### Table of density of states near the Fermi level and work function for films with (100) faces

The following table gives calculated values of density of states near the Fermi level and work function for 12 films with (100) faces. All calculations used LDA and were run in Quantum ESPRESSO 7.5. These calculations start from structures relaxed with PBE.

```
crystal         crystal structure                    film  DOS within 0.2 eV of the Fermi level (states/eV per atom)  work function (eV)
Co2NiB3(100)                    –  8 Å, Ni at the surface                                                       0.43                 4.9
NiIrSi2(100)               Pmn2_1                   5.2 Å                                                       0.45                 5.1
NiPdGe2(100)               Pmn2_1                   8.8 Å                                                       0.50                 4.8
CaPd2Ge2(100)              I4/mmm                   6.5 Å                                                       0.53                 4.2
TiPdSi2(100)               Pmn2_1                   7.8 Å                                                       0.58                 4.8
LaCoSi(100)                     –  8 Å, Si at the surface                                                       0.60                 3.3
Ta2Al3In3(100)                  –  8 Å, In at the surface                                                       0.65                 4.5
Zr2Al3Ir3(100)                  –  8 Å, Ir at the surface                                                       0.71                 4.5
CoB(100)                        –  8 Å, Co at the surface                                                       0.73                 4.7
BaNi2P2(100)               I4/mmm                   7.9 Å                                                       0.84                 4.0
Ni3Te2(100)                P2_1/m                  12.2 Å                                                       1.01                 4.6
AuPd(100)                  P4/nmm                   8.6 Å                                                       1.03                 5.4
```

The density of states near the Fermi level ranges from 0.43 states/eV per atom for Co2NiB3(100) to 1.03 states/eV per atom for AuPd(100). Knowing the work function of a crystal in this table says little about its density of states near the Fermi level.